The workflow computed density and volume per atom for 8 crystals that contain manganese. It used PBE+D3(BJ) as the method and VASP 6.6.1 as the program. The results are collected in the following table. The mean atomic mass is not a calculated result. It follows directly from the chemical formula.

| crystal | density (g/cm³) | volume per atom (Å³) | mean atomic mass (u) |
|---|---|---|---|
| MnCl2 (R-3m) | 3.10 | 22.5 | 41.9 |
| CaMn2P2 (P-3m1) | 4.34 | 16.2 | 42.4 |
| MnS (rock salt) | 4.57 | 15.8 | 43.5 |
| MnS (zinc blende) | 4.85 | 14.9 | 43.5 |
| MnPt (P4/mmm) | 14.14 | 14.7 | 125.0 |
| MnO (wurtzite) | 4.36 | 13.5 | 35.5 |
| Mn3AgN (Pm-3m) | 7.71 | 12.3 | 57.3 |
| MnO (rock salt) | 5.33 | 11.0 | 35.5 |

- The volume per atom ranges from 11.0 Å³ for MnO (rock salt) to 22.5 Å³ for MnCl2.
- The density and the volume per atom mostly move in opposite directions. Where the density is higher, the volume per atom is usually smaller.
- The tendency does not hold for every pair. For MnS (zinc blende), the density is higher than for MnO (wurtzite) (4.85 g/cm³ and 4.36 g/cm³), but the volume per atom is larger (14.9 Å³ and 13.5 Å³).
- MnS (zinc blende) is the denser of the two crystals. Its volume per atom is larger than that of MnO (wurtzite). Its atoms, however, are heavier on average, at 43.5 u compared with 35.5 u.
- A further exception concerns MnPt and MnO (rock salt). Of the two, MnPt has the higher density: 14.14 g/cm³ compared with 5.33 g/cm³. Yet the volume per atom of MnPt is larger than that of MnO (rock salt): 14.7 Å³ compared with 11.0 Å³.
- Density is mean atomic mass over volume per atom. MnPt has the larger volume per atom, so its higher density comes from its mass. Its atoms weigh 125.0 u on average, and those of MnO (rock salt) weigh 35.5 u.